Computed band gaps for crystals of four elements

Below are 11 crystals of four elements. The columns give their band gaps. These values come from HSE12s calculations in the unnamed plane-wave code. The geometry of each crystal was first relaxed with HSE06. Unlike the other values, the mean atomic mass is not computed. It comes from the formula alone.

| crystal | mean atomic mass (u) | band gap (eV) |
|---|---|---|
| Mg2AlAgS4 (I-42m) | 38.96 | 3.634 |
| Ba3Ti2SnO9 (P-3m1) | 51.36 | 4.409 |
| Ba3HfTi2O9 (P-3m1) | 55.35 | 4.010 |
| Al2Ag2TeSe3 (C2) | 79.28 | 2.285 |
| ZnCd2Hg2S5 (Cm) | 85.17 | 1.555 |
| Ga2Ag2TeSe3 (C2) | 89.96 | 1.452 |
| In2Ag2TeSe3 (C2) | 101.24 | 1.050 |
| BeCd4Te4Se (R3m) | 104.80 | 1.443 |
| MgCd4Te4Se (R3m) | 106.33 | 1.450 |
| MnCd4Te4Se (R3m) | 109.39 | 1.200 |
| Cd4HgTe4Se (R3m) | 123.96 | 0.845 |

The band gap mostly falls as the mean atomic mass grows. A few crystals may break this pattern. Compare MgCd4Te4Se with In2Ag2TeSe3. The mean atomic mass is higher for MgCd4Te4Se, at 106.33 u against 101.24 u. The band gap of MgCd4Te4Se, 1.450 eV, is nevertheless larger than that of In2Ag2TeSe3, 1.050 eV. Consider the 7 crystals that contain selenium. On average their band gap is 1.389 eV. The other crystals average 3.402 eV. Only one element differs along Al2Ag2TeSe3 2.285 eV, Ga2Ag2TeSe3 1.452 eV, In2Ag2TeSe3 1.050 eV. It moves down the periodic table within its group. The band gap goes down each time. Of all crystals here, Ba3Ti2SnO9 has the largest band gap. Its value is 4.409 eV. The smallest band gap is that of Cd4HgTe4Se, at 0.845 eV.